### A table of crystals that contain silicon with minimum direct gap and effective electron mass

The minimum direct gap and effective electron mass below are computed values. We got them with r2SCAN in the unnamed plane-wave code, for 8 crystals that contain silicon. We didn't relax the structures in this step. They'd been relaxed with PBEsol before. Everything is calculated except the mean atomic mass. That one you read off the formula.

\begin{tabular}{lrrrr}
\hline
crystal & structure & minimum direct gap (eV) & electron mass (mₑ) & mean atomic mass (u) \\
\hline
SiC3O8 & C2 & 7.64 & 2.3 & 16.0 \\
SiO2 & P6\_222 & 6.42 & 0.5 & 20.0 \\
Li4Zn2SiGeO8 & Pm & 4.20 & 0.4 & 24.2 \\
Sc2AlGaSiO8 & Cm & 4.36 & 1.1 & 26.4 \\
Si5SnC6 & Cm & 1.55 & 0.3 & 27.6 \\
Si2SnO6 & C222 & 3.93 & 0.6 & 30.1 \\
Si2SnC3 & Imm2 & 1.49 & 0.3 & 35.2 \\
LaYSiGeO7 & P1 & 5.03 & 0.5 & 40.0 \\
\hline
\end{tabular}

Put the effective electron mass next to the minimum direct gap. Mostly, when one goes up, so does the other. The trend isn't perfect. Compare Sc2AlGaSiO8 with SiO2. Effective electron mass: 1.1 mₑ and 0.5 mₑ. Minimum direct gap: 4.36 eV and 6.42 eV. So Sc2AlGaSiO8 has the larger effective electron mass, but its minimum direct gap is smaller.